This table lists the mean nearest-neighbour distance and band gap of 15 films that contain oxygen, which I calculated with r2SCAN in VASP 6.6.1.

| crystal | crystal structure | film | mean nearest-neighbour distance (Å) | band gap (eV) |
|---|---|---|---|---|
| LiTiO2(001) | I4_1/amd | 8.4 Å | 2.011 | 0.0 |
| GeO2(001) | P4_12_12 | 7.2 Å | 1.710 | 2.8 |
| PtO(101) | P4_2/mmc | 5.3 Å | 1.898 | 0.0 |
| ZrO2(001) | P2_1/c | 10.3 Å | 2.023 | 4.0 |
| CuBiSeO(100) | P4/nmm | 3.9 Å | 2.224 | 0.6 |
| KLaNb2O6(100) | I-42m | 11.3 Å | 2.091 | 0.0 |
| Ti2NbWO8(001) | Immm | 10.2 Å | 1.920 | 0.0 |
| PbSO3(010) | P2_1/m | 5.4 Å | 1.695 | 3.8 |
| Sc2O3(0001) | P-3m1 | 16.7 Å | 2.113 | 4.2 |
| LiGaPb2O6(10-10) | P-31m | 4.7 Å | 1.976 | 0.5 |
| CrO2(100) | P4_2/mnm | 4.4 Å | 1.801 | 0.0 |
| CoPtO2(11-20) | R-3m | 7.0 Å | 1.904 | 0.0 |
| LiInO2(110) | I4_1/amd | 9.2 Å | 1.998 | 2.1 |
| MgZnO2(11-20) | P-6m2 | 7.0 Å | 1.961 | 1.8 |
| TiNbO4(100) | I-4m2 | 7.8 Å | 1.890 | 0.0 |

The mean nearest-neighbour distance hardly differs between LiTiO2(001) and LiInO2(110), at 2.011 Å and 1.998 Å, yet the band gap is 0.0 eV for LiTiO2(001) and 2.1 eV for LiInO2(110). In this table I see no clear relation between the mean nearest-neighbour distance and the band gap.